This table holds calculated density, band gap and volume per atom for 11 crystals that contain zinc. I ran the calculations in VASP at the PBE+U level. Unlike the other columns, the mean atomic mass comes from the formula, not from the calculations.

| crystal | mean atomic mass (u) | density (g/cm³) | band gap (eV) | volume per atom (Å³) |
|---|---|---|---|---|
| Zn2TeS (P-4m2) | 73 | 5.0 | 1.084 | 24.250 |
| Li6ZnS4 (P6_3mc) | 21 | 2.2 | 3.223 | 16.105 |
| ZnPbTe2 (P3m1) | 132 | 5.9 | 0.178 | 37.149 |
| ZnHgSeS (P3m1) | 94 | 6.3 | 0.000 | 24.698 |
| ZnPbS2 (P3m1) | 84 | 5.3 | 0.974 | 26.408 |
| ZnCdTe2 (P3m1) | 108 | 5.5 | 0.686 | 32.737 |
| ZnPbSeS (P3m1) | 96 | 5.7 | 0.933 | 28.136 |
| CdZnS2 (P-4m2) | 60 | 4.4 | 1.525 | 22.703 |
| Zn2SiSnO6 (R3) | 37 | 6.0 | 2.483 | 10.340 |
| HfZn2SiO6 (R3) | 43 | 7.0 | 3.777 | 10.254 |
| ZnSnO2 (P-4m2) | 54 | 5.8 | 0.000 | 15.382 |

As a rule, the volume per atom and the mean atomic mass rise together in this table, though not in every case. The tendency does not hold for Li6ZnS4 and HfZn2SiO6. The volume per atom of Li6ZnS4 is larger (16.105 Å³ against 10.254 Å³), but its mean atomic mass (21 u) is lower than that of HfZn2SiO6 (43 u).